Longitudinal speed of sound, Debye temperature and Poisson's ratio of crystals that contain scandium

The longitudinal speed of sound, Debye temperature and Poisson's ratio given below for 14 crystals that contain scandium were obtained from PBEsol calculations performed with the unnamed code. We note that the mean atomic mass follows from the composition and was not computed. These results do not establish that every crystal considered can be produced, and a number of them remain purely hypothetical.

| crystal | mean atomic mass (u) | longitudinal speed of sound (km/s) | elastic Debye temperature (K) | Poisson's ratio |
|---|---|---|---|---|
| YSc3Pt4Bi4 (P-43m) | 153.33 | 3.90 | 240.3 | 0.310 |
| ScGeBiTe4 (Cmme) | 119.57 | 3.53 | 208.9 | 0.273 |
| YScCu2 (P4/mmm) | 65.24 | 4.85 | 325.9 | 0.302 |
| Sc3CoCu2 (P-3m1) | 53.48 | 5.46 | 372.9 | 0.321 |
| ScInN2 (P4/mmm) | 46.95 | 7.37 | 621.7 | 0.242 |
| ScZnInO4 (R3m) | 41.31 | 6.45 | 450.9 | 0.346 |
| Sc6O (P-31m) | 40.82 | 6.17 | 430.4 | 0.254 |
| Sc2GaC2 (I4/mmm) | 36.73 | 7.51 | 625.2 | 0.218 |
| YScO3 (Pmn2_1) | 36.37 | 6.80 | 516.3 | 0.322 |
| YScO3 (R32) | 36.37 | 7.43 | 554.7 | 0.310 |
| ScAlGaInO6 (R3) | 35.25 | 7.58 | 610.2 | 0.304 |
| Sc3InO6 (R3) | 34.57 | 7.65 | 582.2 | 0.314 |
| ScZnAlO4 (R3m) | 28.76 | 7.93 | 602.8 | 0.331 |
| ScAlO3 (cubic perovskite) | 23.99 | 9.70 | 892.9 | 0.234 |

There is a broad tendency for the Debye temperature to increase with the longitudinal speed of sound: entries with a higher longitudinal speed of sound mostly show a higher Debye temperature. Sc3InO6 and ScInN2 depart from this trend: Sc3InO6 has the higher longitudinal speed of sound (7.65 km/s against 7.37 km/s), yet its Debye temperature is lower (582.2 K against 621.7 K). ScZnAlO4 and Sc2GaC2 also run counter to the trend: although the longitudinal speed of sound of ScZnAlO4 is higher (7.93 km/s compared with 7.51 km/s), its Debye temperature, at 602.8 K, is lower than that of Sc2GaC2, at 625.2 K. The 3 crystals that contain aluminium have a mean Debye temperature of 702.0 K, compared with 448.1 K for the remainder.